Computed density, density of states near the Fermi level and formation energy in crystals of space group C2/m that contain selenium

I ran LDA calculations in SIESTA for 9 crystals of space group C2/m that contain selenium, and the table gives the resulting density, density of states near the Fermi level and formation energy.

| crystal | density (g/cm³) | DOS within 0.2 eV of the Fermi level (states/eV per atom) | formation energy (eV/atom) |
|---|---|---|---|
| TaPt2Te2Se4 | 9.2 | 0.64 | −0.286 |
| NbPt2Se6 | 8.5 | 0.61 | −0.421 |
| TiSnSe4 | 5.8 | 0.37 | −0.719 |
| PdPtSe2 | 10.2 | 0.56 | −0.210 |
| NbPt2Te2Se4 | 8.5 | 0.75 | −0.301 |
| GaSbTe2Se | 6.5 | 0.34 | −0.195 |
| TaPtSe2S2 | 8.4 | 0.57 | −0.647 |
| Ti2NbSe6 | 6.1 | 0.46 | −1.107 |
| TaSnSe2S2 | 6.4 | 0.34 | −0.728 |

PdPtSe2 had the highest density in the table (10.2 g/cm³), and TiSnSe4 had the lowest density (5.8 g/cm³). There was a general tendency for a higher density to go with a higher formation energy. One exception was NbPt2Se6: its density was higher than that of GaSbTe2Se (8.5 g/cm³ against 6.5 g/cm³), yet its formation energy was lower (−0.421 eV/atom against −0.195 eV/atom).